**Comparison of point defects in crystals that contain platinum by calculated change in volume per atom and distance to the site's neighbours**

The table collects the calculated change in volume per atom and distance to the site's neighbours of 12 point defects in crystals that contain platinum, obtained with PET-MAD-S 1.6 as implemented in UPET.

```
crystal     crystal structure                                           defect  change in volume (%)  mean distance to neighbours (Å)
Pt2Bi3               P6_3/mmc                                         4.17% Pb                −0.135                             2.89
CoPtO2                   R-3m                       Ge-doped, cell of 28 atoms                 1.314                             1.90
PdPtSiGe               Pmn2_1                                           25% Bi                 7.051                             2.89
Pt3IrSi4                   Pm                                         6.25% Ga                 0.449                             2.64
PdPt2IrSi4                 Pm                                         12.5% Ge                 1.190                             2.62
In2Pt            antifluorite                       Mg-doped, cell of 24 atoms                −0.458                             2.77
Cu4Ag3Pt                 Pmm2                                         6.25% Pd                 0.925                             2.72
Pd2Pt                   P-3m1                                           25% Pb                 4.006                             2.83
PtIr6                    R-3m                                         16.7% In                 4.657                             2.81
PdPt3Si4                   Pm  8.33% Ni, +1% biaxial strain in the (010) plane                −0.930                             2.60
CuAgPt                   P3m1                                         11.1% Au                 0.638                             2.79
PtTe2               CdI2 type                       Br-doped, cell of 27 atoms                 0.161                             2.83
```

The change in volume per atom and the distance to the site's neighbours do not appear to be related in any systematic way here.